**Calculated maximum zone-centre phonon frequency without LO shift and minimum optical phonon frequency for crystals that contain zirconium**

The following 8 crystals that contain zirconium were calculated with MACE-MPA-0+D3(BJ) in MACE 0.3.16. The table gives their maximum zone-centre phonon frequency without LO shift and minimum optical phonon frequency. The column for mean atomic mass is derived from the formula of each crystal and involves no calculation.

\begin{tabular}{lrrr}
\hline
crystal & mean atomic mass (u) & max. phonon at Γ, no LO shift (cm⁻¹) & min. optical phonon at Γ (cm⁻¹) \\
\hline
CaZrO3 (I4/mcm) & 35.86 & 810 & -175 \\
Sr2CaZr2O7 (I4mm) & 42.48 & 760 & -130 \\
Sr2ZrSnO6 (I4/m) & 48.12 & 749 & -80 \\
ZrHfTi2Se8 (Pmm2) & 83.10 & 257 & -66 \\
ZrHfSe2S2 (P-3m1) & 81.96 & 314 & 23 \\
ZrHfTiSiSe8 (I-4) & 81.45 & 318 & 35 \\
Zr3HfO8 (P1) & 48.35 & 708 & 93 \\
Zr3HfO8 (C222) & 48.35 & 705 & 96 \\
\hline
\end{tabular}

Of the crystals in the table, CaZrO3 has the highest maximum zone-centre phonon frequency without LO shift, at 810 cm⁻¹, and ZrHfTi2Se8 has the lowest maximum zone-centre phonon frequency without LO shift, at 257 cm⁻¹. There is an inverse tendency: where the mean atomic mass is higher, the maximum zone-centre phonon frequency without LO shift is usually lower. Crystals that contain selenium, 3 in total, average 296 cm⁻¹ in maximum zone-centre phonon frequency without LO shift, compared with 746 cm⁻¹ for the remaining ones. Imaginary phonon frequencies are listed as negative numbers in this table. Any such entry means the structure is not stable in its current form.